We calculated the effective hole mass and effective electron mass of 12 crystals that contain tellurium. The method was LDA, and the program was GPAW 26.7.0. The results are in the table. The crystal structures had been relaxed with PBE+D3(BJ) before these calculations. The mean atomic mass was not a result of the calculations. It followed from the formula.

```
crystal,structure,hole mass (mₑ),mean atomic mass (u),electron mass (mₑ)
Li2TeO3,C2/c,2.335,32,1.738
CdMoTeO6,P-42_1m,1.599,48,1.563
Mo4TeSeS6,Pm,0.888,65,0.708
Mo2TeSe3,P-3m1,1.015,93,0.657
W2Mo2TeSe7,P3m1,1.325,103,0.518
W4Te3Se5,P3m1,1.095,126,0.471
Al4TeSe2S,P3m1,0.306,53,0.467
WMoTe2Se2,P3m1,1.045,115,0.455
W2TeS3,P3m1,0.779,99,0.426
Sb2Te3,Pnma,0.868,125,0.198
Bi2TeSe2,R-3m,0.133,141,0.106
Ga4TeSe2S,P3m1,0.229,75,0.086
```

Of all the crystals, Li2TeO3 reached the largest effective hole mass: 2.335 mₑ. Bi2TeSe2 had the smallest effective hole mass: 0.133 mₑ. Effective hole mass and effective electron mass tended to rise together. A larger effective hole mass usually came with a larger effective electron mass. Compare W4Te3Se5 with Mo4TeSeS6. The effective hole mass of W4Te3Se5 was 1.095 mₑ, that of Mo4TeSeS6 was 0.888 mₑ. The effective electron mass came to 0.471 mₑ and 0.708 mₑ. So the effective electron mass of W4Te3Se5 was smaller, against the tendency. Among the crystals that contain selenium, 8 in all, the effective hole mass averaged 0.754 mₑ. The remaining crystals averaged 1.395 mₑ.